**Computed maximum atomic spin moment, degree of spin polarisation near the Fermi level and density of states near the Fermi level for crystals that contain iron**

The table below lists the maximum atomic spin moment, degree of spin polarisation near the Fermi level and density of states near the Fermi level of 12 crystals that contain iron, all calculated with AM05 in VASP. Structure relaxation was done separately, with PBEsol, ahead of the calculations reported here.

| crystal | max. spin moment of an atom (μB) | degree of spin polarisation (%) | DOS within 0.2 eV of the Fermi level (states/eV per atom) |
|---|---|---|---|
| ZrGa2Fe2 (I4/mmm) | 2.1 | 3 | 0.6 |
| Fe3Co4Pt (Cmmm) | 2.7 | 50 | 0.7 |
| KFe2As2 (I4/mmm) | 0.8 | 65 | 0.9 |
| GaFe3 (Cu3Au type) | 2.3 | 30 | 0.5 |
| FeCo (CsCl type) | 2.7 | 61 | 0.8 |
| Fe4CoPt5 (P4/mmm) | 2.8 | 45 | 0.8 |
| Mn2FePt (F-43m) | 2.8 | 38 | 1.2 |
| ThFe2 (cubic Laves) | 1.6 | 54 | 1.4 |
| Fe2Pb (P6_3/mmc) | 2.6 | 65 | 1.0 |
| Fe3NiB2 (Fmm2) | 2.0 | 20 | 0.7 |
| FeNi2Pt (Pmma) | 3.0 | 57 | 0.8 |
| Fe3Mo3Sn2 (Amm2) | 2.3 | 2 | 0.7 |

The largest maximum atomic spin moment in the table belongs to FeNi2Pt (3.0 μB). The smallest maximum atomic spin moment belongs to KFe2As2 (0.8 μB). No clear pattern connects degree of spin polarisation near the Fermi level with maximum atomic spin moment across the table. The 4 crystals that contain platinum have a mean maximum atomic spin moment of 2.8 μB. The rest average 2.0 μB.